For 9 crystals of space group Pm, the mean nearest-neighbour distances were calculated with GFN1-xTB, using tblite. The results are collected in the following table. Unlike the other columns, the mean atomic mass was not calculated but taken from the chemical formula.

```
crystal   mean nearest-neighbour distance (Å)  mean atomic mass (u)
ZrSi2N4                                 1.808                  29.1
Si2GeC                                  2.055                  35.2
Si4Ge3C                                 2.253                  42.8
Si2Sn                                   2.445                  58.3
AlGa7As8                                2.473                  69.7
SiGe2Sn                                 2.481                  73.0
Ga4SbAs3                                2.515                  78.2
In2AsP                                  2.594                  83.9
Ge3Sn4Pb                                2.588                 112.5
```

Crystals with a larger mean nearest-neighbour distance tended to have a higher mean atomic mass as well. This did not hold for In2AsP and Ge3Sn4Pb. The mean nearest-neighbour distance of In2AsP was larger (2.594 Å against 2.588 Å), while its mean atomic mass was lower (83.9 u against 112.5 u). The values of the mean nearest-neighbour distance spanned the range between ZrSi2N4, with 1.808 Å, and In2AsP, with 2.594 Å.